Comparing maximum shift of a host atom and outward shift of the neighbours across point defects in crystals that contain aluminium

The maximum shift of a host atom and outward shift of the neighbours shown below were not measured but calculated, with PBE in the unnamed code, for 18 point defects in crystals that contain aluminium.

| crystal | crystal structure | defect | max. shift of a host atom (Å) | mean outward shift of neighbours (Å) |
|---|---|---|---|---|
| Al2Ga3SbAs4 | Imm2 | Ga-on-Al antisite (next to 2 As and 2 Sb), cell of 30 atoms | 0.01 | 0.004 |
| VAl3 | I4/mmm | Al-on-V antisite, cell of 36 atoms | 0.06 | 0.037 |
| AlCuSiSe4 | I-4 | Cu-on-Si antisite, cell of 35 atoms | 0.08 | 0.067 |
| AlIn5As6 | Cm | Al-on-As antisite (site 1 of 6), cell of 24 atoms | 0.08 | 0.031 |
| Al3Cu2 | P-3m1 | Al vacancy (6-fold site), cell of 44 atoms | 0.08 | -0.079 |
| AlGa5As6 | R3 | As-on-Al antisite, cell of 48 atoms | 0.13 | 0.128 |
| AlCuSeS | Cm | Se-on-S antisite, −2.25% biaxial strain in the (11-20) plane, cell of 36 atoms | 0.14 | 0.110 |
| Al4SbAs2P | P-42m | As-on-Sb antisite, cell of 64 atoms | 0.14 | -0.138 |
| Al8CoCuRu2 | P4/mmm | Cu-on-Al antisite, cell of 24 atoms | 0.14 | -0.048 |
| Al2In2AsP3 | Pmm2 | In-on-Al antisite (next to 4 P), cell of 32 atoms | 0.15 | 0.153 |
| Sc3AlN4 | C2/m | Al vacancy, cell of 31 atoms | 0.19 | 0.183 |
| Al3GaO6 | Cm | O vacancy (site 5 of 6), cell of 39 atoms | 0.20 | -0.040 |
| InAlN2 | I-42d | N vacancy, cell of 31 atoms | 0.21 | 0.204 |
| LuYAl2O6 | Imm2 | Lu-on-Al antisite, cell of 40 atoms | 0.23 | 0.176 |
| AlB2P3 | Cmc2_1 | P-on-B antisite, cell of 72 atoms | 0.34 | 0.219 |
| AlN | – | N-on-Al antisite, sheet, cell of 32 atoms | 0.35 | -0.352 |
| NbAlN2 | P-3m1 | Nb vacancy, +2.4% biaxial strain in the (0001) plane, cell of 35 atoms | 0.62 | 0.030 |
| Al2Ga4InSb7 | Cm | Sb vacancy (site 2 of 7), cell of 27 atoms | 0.93 | -0.336 |

If we sort the table by maximum shift of a host atom, the Sb vacancy in Al2Ga4InSb7 comes out on top with 0.93 Å, and the Ga-on-Al antisite in Al2Ga3SbAs4 sits at the bottom with 0.01 Å. The maximum shift of a host atom and the outward shift of the neighbours do not seem to follow each other in any clear way for the crystals listed.